Tabulated are calculated density, mean nearest-neighbour distance and density of states near the Fermi level (PBE, Quantum ESPRESSO 7.5) for 7 crystals of three elements.

\begin{tabular}{lrrr}
\hline
crystal & density (g/cm³) & mean nearest-neighbour distance (Å) & DOS within 0.2 eV of the Fermi level (states/eV per atom) \\
\hline
NaVS2 (R3m) & 3.11 & 2.5545 & 1.1 \\
AgRhIr2 (P3m1) & 16.36 & 2.7072 & 1.0 \\
IrRuSi4 (P4/mmm) & 7.29 & 2.4628 & 0.6 \\
Pd2TeSe (P-6m2) & 8.45 & 2.7461 & 0.6 \\
CaNi2As2 (I4/mmm) & 6.05 & 2.5331 & 0.5 \\
KBiO3 (cubic perovskite) & 6.28 & 2.3156 & 0.4 \\
Ta4GeC3 (P-43m) & 10.58 & 2.1618 & 0.4 \\
\hline
\end{tabular}

For NaVS2 and CaNi2As2, the mean nearest-neighbour distances are close (2.5545 Å, 2.5331 Å), the densities of states near the Fermi level distinctly apart (1.1 states/eV per atom, 0.5 states/eV per atom). Crystals with a larger mean nearest-neighbour distance mostly have a higher density of states near the Fermi level as well. Counter to this, the density of states near the Fermi level of Pd2TeSe (0.6 states/eV per atom) is lower than that of NaVS2 (1.1 states/eV per atom), although Pd2TeSe has the larger mean nearest-neighbour distance (2.7461 Å against 2.5545 Å).